### Results for crystals that contain hydrogen: transverse speeds of sound

This table contains transverse speeds of sound of 9 crystals that contain hydrogen, computed at the PBE level with Quantum ESPRESSO. Unlike the other columns, the mean atomic mass follows from the formula alone.

| crystal | structure | mean atomic mass (u) | transverse speed of sound (km/s) |
|---|---|---|---|
| RbKH2 | P4/mmm | 32 | 2.134 |
| Na4H3Cl | Pm-3m | 16 | 3.290 |
| InH2F | P4/mmm | 34 | 2.706 |
| CsRbNa2H4O4 | Cm | 28 | 1.366 |
| AgHF2 | R-3m | 37 | 1.107 |
| TiH2 | I4/mmm | 17 | 2.366 |
| ScH2F | P4/mmm | 16 | 3.889 |
| NaLi3H4 | Pmmm | 6 | 5.516 |
| K4H3Br | Pm-3m | 30 | 2.305 |

Where the mean atomic mass is higher, the transverse speed of sound is usually lower. An exception is seen for InH2F and CsRbNa2H4O4: InH2F has the higher mean atomic mass of the two (34 u against 28 u), yet its transverse speed of sound is higher (2.706 km/s against 1.366 km/s). Of the listed crystals, NaLi3H4 has the highest transverse speed of sound, at 5.516 km/s, and AgHF2 the lowest, at 1.107 km/s.